The following table reports calculated Debye temperature and Young's modulus for 9 crystals of space group R3m. The calculations were made with MACE-MPA-0, and MACE was used throughout. Unlike the other columns, the mean atomic mass requires no calculation, being fixed by the formula.

```
crystal     mean atomic mass (u)  elastic Debye temperature (K)  Young's modulus (GPa)
In4SiPb                    115.8                          93.08                     14
Rb3KSeS4                    55.9                         152.46                     15
YInS2                       67.0                         219.64                     42
RbScPBr                     60.3                         235.14                     43
BaZrPI                      96.6                         197.81                     47
Al3InSb3As                  79.5                         247.80                     62
Ga5SbAs4                    77.0                         266.94                     73
NbSi6C7                     24.7                         874.34                    319
HfTa2NbC4                   85.2                         605.44                    524
```

As a rule, the Young's modulus and the Debye temperature rise together in this table, although individual crystals may depart from this. The tendency does not hold for BaZrPI and YInS2. With a Young's modulus of 47 GPa, BaZrPI lies above YInS2 at 42 GPa, yet the Debye temperature of BaZrPI is lower, with 197.81 K against 219.64 K. The Debye temperature ranges from 93.08 K for In4SiPb to 874.34 K for NbSi6C7.